Calculated minimum direct gaps of crystals of space group P4/mmm that contain oxygen

The values in the table below are the minimum direct gaps of 6 crystals of space group P4/mmm that contain oxygen, calculated with r2SCANh using VASP 6.6.1. Before these calculations, the structures were relaxed with r2SCAN. Unlike the other columns, the mean atomic mass was not calculated but simply taken from the formula.

| crystal | mean atomic mass (u) | minimum direct gap (eV) |
|---|---|---|
| Ca6SiSnO2 | 41.93 | 0.6 |
| Ba2TiSnO6 | 53.72 | 3.3 |
| Ba2HfTiO6 | 59.70 | 3.6 |
| NaLaTi2O6 | 35.36 | 3.4 |
| LiLaTi2O6 | 33.76 | 3.5 |
| KLaTi2O6 | 36.97 | 3.3 |

No crystal in the table has a minimum direct gap above that of Ba2HfTiO6, which is 3.6 eV, or below that of Ca6SiSnO2, which is 0.6 eV. Between the minimum direct gap and the mean atomic mass I can see no clear relation in this table. Take LiLaTi2O6 3.5 eV, NaLaTi2O6 3.4 eV, KLaTi2O6 3.3 eV, where one element moves down its group and the rest stay the same. The minimum direct gap goes down at every step.